Table of maximum atomic spin moment, outward shift of the neighbours and gap between filled and empty levels for point defects in crystals that contain bromine

We calculated maximum atomic spin moment, outward shift of the neighbours and gap between filled and empty levels for 11 point defects in crystals that contain bromine. The method was PBE. The program was GPAW 26.7.0. The results are listed below.

| crystal | crystal structure | defect | max. spin moment of an atom (μB) | mean outward shift of neighbours (Å) | gap between filled and empty levels (eV) |
|---|---|---|---|---|---|
| LiCrAsBr | P3m1 | Cr-on-Li antisite, cell of 36 atoms | 3.4 | 0.00 | 0.176 |
| K2PtBr4 | P4/mmm | Pt-on-Br antisite, +2.4% biaxial strain in the (001) plane, cell of 28 atoms | 0.6 | -0.08 | 0.121 |
| CsAuBr3 | I4/mmm | Au vacancy (4-fold site), cell of 29 atoms | 0.2 | 0.42 | 0.000 |
| NaBiBr2F2 | P4mm | Na vacancy, +2% biaxial strain in the (001) plane, cell of 23 atoms | 0.1 | 0.11 | 0.000 |
| As4P3Br3 | – | P vacancy (site 2 of 3), sheet, cell of 29 atoms | 0.1 | -0.10 | 0.137 |
| NaLiBrCl | R3m | Li vacancy, cell of 27 atoms | 0.1 | 0.14 | 0.000 |
| CdBr2 | – | Br vacancy, sheet, cell of 35 atoms | 0.1 | 0.01 | 0.184 |
| SrBr2 | Pnma | Br vacancy (3-fold site), cell of 23 atoms | 0.0 | -0.05 | 0.242 |
| Li4BrCl3 | Cmmm | Br vacancy, cell of 31 atoms | 0.0 | -0.11 | 0.631 |
| LiBr | I4/mmm | Br vacancy, +2% biaxial strain in the (001) plane, cell of 31 atoms | 0.0 | -0.02 | 0.544 |
| Na2BrCl | R-3m | Cl vacancy, cell of 27 atoms | 0.0 | 0.03 | 0.091 |

A larger gap between filled and empty levels tends to go with a smaller outward shift of the neighbours. The Br vacancy in CdBr2 and the Pt-on-Br antisite in K2PtBr4 are one exception to this. The gap between filled and empty levels of the Br vacancy in CdBr2 is larger (0.184 eV against 0.121 eV). Its outward shift of the neighbours is larger (0.01 Å against -0.08 Å). The outward shift of the neighbours ranges from -0.11 Å for the Br vacancy in Li4BrCl3 to 0.42 Å for the Au vacancy in CsAuBr3.